# Computed shear modulus, elastic constant C11, elastic constant C33 and elastic constant C44 of selected crystals of two elements

The following table summarises the shear modulus, elastic constant C11, elastic constant C33 and elastic constant C44 of 11 crystals of two elements, each calculated with rigid-ion Morse as implemented in LAMMPS 22 Jul 2025.

| crystal | structure | shear modulus (GPa) | C11 (GPa) | C33 (GPa) | C44 (GPa) |
|---|---|---|---|---|---|
| ZnO | P6_3mc | 38.7 | 208.11 | 227 | 35.6 |
| ZnO | wurtzite | 39.2 | 213.15 | 178 | 43.2 |
| Al2O3 | R-3 | 118.9 | 477.71 | 362 | 95.6 |
| Al2O3 | R-3c | 134.8 | 488.37 | 502 | 113.8 |
| SrO | NiAs type | 38.1 | 112.49 | 182 | 38.2 |
| SiO2 | P3_121 | 40.8 | 86.70 | 106 | 49.4 |
| TiO2 | I4_1/amd | 80.2 | 347.50 | 210 | 74.2 |
| MgO | wurtzite | 28.0 | 171.58 | 109 | 40.8 |
| BaO | NiAs type | 26.8 | 78.00 | 130 | 34.3 |
| SiO2 | P3_221 | 40.8 | 86.59 | 106 | 49.4 |
| Sc2O3 | R-3c | 99.2 | 339.54 | 306 | 111.8 |

In most cases, a higher elastic constant C11 goes together with a higher elastic constant C33. A comparison of SiO2 (P3_121) with BaO runs against this tendency: SiO2 (P3_121) has a higher elastic constant C11 (86.70 GPa against 78.00 GPa), and yet its elastic constant C33, 106 GPa, is lower than the 130 GPa of BaO.